**Computed formation energy and mean nearest-neighbour distance for a set of crystals of space group P-6m2**

The table below lists the formation energy and mean nearest-neighbour distance of 6 crystals of space group P-6m2, calculated with SevenNet-l3i5+D3(BJ) in SevenNet 0.13.0.

| crystal | formation energy (eV/atom) | mean nearest-neighbour distance (Å) |
|---|---|---|
| HfSiO4 | −3.02 | 1.70 |
| WMoS4 | −0.99 | 2.41 |
| GaInS2 | −0.64 | 2.44 |
| WSnS4 | −0.53 | 2.50 |
| GaInSe2 | −0.50 | 2.56 |
| GaInTe2 | −0.29 | 2.69 |

The formation energy is highest for GaInTe2 (−0.29 eV/atom) and lowest for HfSiO4 (−3.02 eV/atom). Without exception, the order of the crystals by formation energy matches their order by mean nearest-neighbour distance. The 3 crystals that contain indium have a mean formation energy of −0.48 eV/atom, compared with −1.51 eV/atom for the remainder. Replacing one element by the next member of its group raises the formation energy each time: GaInS2 −0.64 eV/atom, GaInSe2 −0.50 eV/atom, GaInTe2 −0.29 eV/atom.